## Films with (010) faces compared by density of states near the Fermi level, mean nearest-neighbour distance and work function

This section collects density of states near the Fermi level, mean nearest-neighbour distance and work function for 9 films with (010) faces. The values are results of r2SCAN calculations carried out with VASP.

```
crystal         crystal structure   film  DOS within 0.2 eV of the Fermi level (states/eV per atom)  mean nearest-neighbour distance (Å)  work function (eV)
TaNbC2(010)                  C2/m  7.9 Å                                                        0.4                                 2.14                 3.8
W5Mo(010)                    Cmmm  6.7 Å                                                        0.8                                 2.69                 4.9
HfTiCrN3(010)                Imm2  4.3 Å                                                        0.3                                 2.09                 3.0
WMoSi3Ge(010)                Amm2  9.1 Å                                                        0.4                                 2.53                 4.3
IrRuO4(010)                  Cmmm  6.3 Å                                                        0.6                                 1.94                 6.1
TaWMo3(010)                    Cm  4.5 Å                                                        1.1                                 2.56                 4.5
HfNb2MoC4(010)               C2/m  4.7 Å                                                        0.5                                 2.13                 3.9
Zr2NbCN2(010)                Imm2  6.8 Å                                                        0.3                                 2.20                 2.7
TaNbN2(010)                  Pmm2  7.3 Å                                                        0.5                                 2.14                 4.4
```

The largest work function in the table belongs to IrRuO4(010), at 6.1 eV, and the smallest to Zr2NbCN2(010), at 2.7 eV. There is a general tendency for the work function to be larger in crystals whose density of states near the Fermi level is higher. Against this trend, TaWMo3(010) has a higher density of states near the Fermi level than IrRuO4(010) (1.1 states/eV per atom versus 0.6 states/eV per atom), and still the work function of TaWMo3(010) is smaller: 4.5 eV against 6.1 eV. Crystals that contain nitrogen, of which there are 3, show a mean work function of 3.4 eV, while the other crystals average 4.6 eV.